Using VASP 6.6.1 at the PBE+U level, we calculated the band gap on the k-point mesh, volume per atom and maximum atomic spin moment of 8 crystals of four elements. The values are listed below. Zero stands for any gap under 0.1 eV. The mean atomic mass is not a result of the calculations. It follows directly from the chemical formula.

```
crystal     structure  gap on the k-point mesh (eV)  mean atomic mass (u)  volume per atom (Å³)  max. spin moment of an atom (μB)
CdCo2B2O7         R3c                          0.29                 30.32                 13.96                               3.0
NbV3Cu2O8        R-3m                          0.60                 35.77                 11.58                               1.9
Ba4Ni6SO16       Fmm2                          1.73                 44.06                 17.38                               2.0
CsNaNiO2         C2/m                          2.16                 49.32                 18.53                               1.6
Cs2BaV4O12     P4/mmm                          2.88                 42.05                 20.66                               0.0
NaNbVO4            C2                          0.91                 32.98                 13.01                               2.6
CsRbCrF6         Cmcm                          1.94                 42.71                 18.46                               2.0
K2GdNb5O15       Cmmm                          1.62                 40.87                 14.10                               6.8
```

As the band gap on the k-point mesh becomes larger, the volume per atom mostly becomes larger too, with some exceptions. Compare NbV3Cu2O8 with CdCo2B2O7: NbV3Cu2O8 has the larger band gap on the k-point mesh (0.60 eV against 0.29 eV) but the smaller volume per atom (11.58 Å³ against 13.96 Å³). Averaged over the 3 crystals that contain caesium, the volume per atom is 19.22 Å³. The remaining crystals average 14.01 Å³.